# Films with (11-20) faces, calculated electron affinity, band gap and ionisation energy

The table lists 19 films with (11-20) faces with their electron affinity, band gap and ionisation energy, calculated with PW91 in GPAW. The crystal structures had been relaxed beforehand with PBE.

\begin{tabular}{lrrrrr}
\hline
crystal & crystal structure & film & electron affinity (eV) & band gap (eV) & ionisation energy (eV) \\
\hline
Mg2SeS(11-20) & P3m1 & 8.3 Å & 3.3 & 3.1 & 6.4 \\
MgZnSe2(11-20) & P3m1 & 4.1 Å & 3.2 & 3.1 & 6.3 \\
MgZn3Se2S2(11-20) & P3m1 & 8.0 Å & 3.7 & 2.3 & 6.1 \\
AlGaAsN(11-20) & R3m & 3.5 Å & 3.3 & 2.2 & 5.5 \\
Li2TaSbO6(11-20) & R-3 & 10.4 Å & 5.0 & 2.1 & 7.1 \\
MgZnTe2(11-20) & P3m1 & 11.2 Å & 3.6 & 2.0 & 5.6 \\
MgHgS2(11-20) & R3m & 8.3 Å & 4.5 & 1.7 & 6.2 \\
Zn2TeSe(11-20) & R3m & 8.4 Å & 3.9 & 1.7 & 5.5 \\
GaInSbAs(11-20) & P3m1 & 4.4 Å & 3.6 & 1.5 & 5.1 \\
GaAlP2(11-20) & P3m1 & 5.8 Å & 4.5 & 1.2 & 5.7 \\
GaInS3(11-20) & R3c & 6.4 Å & 5.0 & 1.1 & 6.2 \\
AgBiS2(11-20) & R-3m & 8.1 Å & 3.8 & 1.0 & 4.8 \\
AlGa2Sb3(11-20) & P3m1 & 8.8 Å & 3.8 & 0.8 & 4.5 \\
In2BiSb(11-20) & R3m & 9.5 Å & 3.8 & 0.5 & 4.2 \\
GaInSb2(11-20) & R3m & 11.4 Å & 4.1 & 0.5 & 4.6 \\
Ga2SbP(11-20) & P3m1 & 6.2 Å & 4.7 & 0.4 & 5.1 \\
InN(11-20) & wurtzite & 9.0 Å & 5.0 & 0.4 & 5.4 \\
SrAuBi(11-20) & P6\_3/mmc & 9.8 Å & 3.5 & 0.4 & 3.9 \\
InCuO2(11-20) & R-3m & 10.1 Å & 4.5 & 0.2 & 4.7 \\
\hline
\end{tabular}

The band gap and the ionisation energy tend to increase together. AlGaAsN(11-20) and GaInS3(11-20) run against this. AlGaAsN(11-20) has the larger band gap (2.2 eV against 1.1 eV), but its ionisation energy, 5.5 eV, is lower than the 6.2 eV of GaInS3(11-20). An exception is also observed between AlGa2Sb3(11-20) and Ga2SbP(11-20). With band gap values of 0.8 eV and 0.4 eV, the larger band gap belongs to AlGa2Sb3(11-20). However, the ionisation energy of AlGa2Sb3(11-20) (4.5 eV) is lower than that of Ga2SbP(11-20) (5.1 eV).